This table collects calculated values of elastic constant C11 and maximum zone-centre phonon frequency without LO shift for 9 crystals of three elements. The calculations used PET-OMat-S as implemented in UPET 0.3.1.

| crystal | structure | C11 (GPa) | max. phonon at Γ, no LO shift (cm⁻¹) |
|---|---|---|---|
| ZrTaC2 | R-3m | 499 | 674.55 |
| ZrVC2 | P4/mmm | 445 | 697.70 |
| Co4SiGe3 | R3 | 278 | 379.37 |
| TiNbAl2 | P4/mmm | 246 | 298.81 |
| Ta6GaPb | Pm-3 | 242 | 204.67 |
| MnInPt | P6_3/mmc | 148 | 195.17 |
| YNbPd | I4mm | 147 | 190.09 |
| ZrWSe4 | P4/mmm | 99 | 213.84 |
| Sc2NiSe4 | spinel | 71 | 272.56 |

Among these crystals, ZrVC2 reaches the highest maximum zone-centre phonon frequency without LO shift. The crystal with the lowest maximum zone-centre phonon frequency without LO shift is YNbPd. As a rule, a higher elastic constant C11 goes with a higher maximum zone-centre phonon frequency without LO shift, though the rule need not hold for every pair. The tendency does not hold for MnInPt and Sc2NiSe4. Although the elastic constant C11 is higher for MnInPt, at 148 GPa compared with 71 GPa, its maximum zone-centre phonon frequency without LO shift of 195.17 cm⁻¹ is lower than the 272.56 cm⁻¹ of Sc2NiSe4. Of the crystals in the table, 3 contain zirconium. Their maximum zone-centre phonon frequency without LO shift averages 528.70 cm⁻¹, against 256.78 cm⁻¹ for the others.